Maximum gap near the Fermi level and substitution energy computed for point defects in crystals that contain tin

Calculations with r2SCAN in VASP 6.6.1 gave the maximum gap near the Fermi level and substitution energy of the 10 point defects in crystals that contain tin listed here.

| crystal | crystal structure | defect | max. gap near the Fermi level (eV) | substitution energy (eV) |
|---|---|---|---|---|
| GeSnSeS3 | C2/m | Br-doped, cell of 24 atoms | 0.41 | -0.5 |
| SiSn | R3m | Ge-doped, cell of 30 atoms | 0.62 | -0.2 |
| BeSnAs2 | I-42d | Si-doped, cell of 32 atoms | 1.02 | 0.1 |
| Ge3SnTe3Se | Pm | Ag-doped, cell of 32 atoms | 0.57 | 0.4 |
| Sc2Au2GeSn | P-4m2 | Zr-doped, cell of 24 atoms | 0.35 | 1.1 |
| ZnSnP2 | I-42d | B-doped, cell of 40 atoms | 1.43 | 1.3 |
| Si5SnC6 | P31m | Al-doped, cell of 36 atoms | 2.80 | 1.3 |
| Si3GeSn2N8 | Pm | Sb-doped, cell of 28 atoms | 1.11 | 1.7 |
| ThSnI6 | P-31c | Sc-doped, cell of 32 atoms | 1.76 | 1.9 |
| SnSiO4 | Cmmm | In-doped, cell of 24 atoms | 3.05 | 2.1 |

The crystals with the larger maximum gap near the Fermi level generally also had the higher substitution energy. An exception was Ge-doped SiSn: its maximum gap near the Fermi level of 0.62 eV was larger than the 0.35 eV of Zr-doped Sc2Au2GeSn, yet its substitution energy, -0.2 eV, was lower than that of Zr-doped Sc2Au2GeSn, 1.1 eV.

The maximum gap near the Fermi level ranged from 0.35 eV for Zr-doped Sc2Au2GeSn to 3.05 eV for In-doped SnSiO4. A mean maximum gap near the Fermi level of 0.61 eV was found for the 4 crystals that contain germanium, compared with 1.78 eV for the remainder.

All defects were neutral. Their energies referred to atoms exchanged with the pure elements.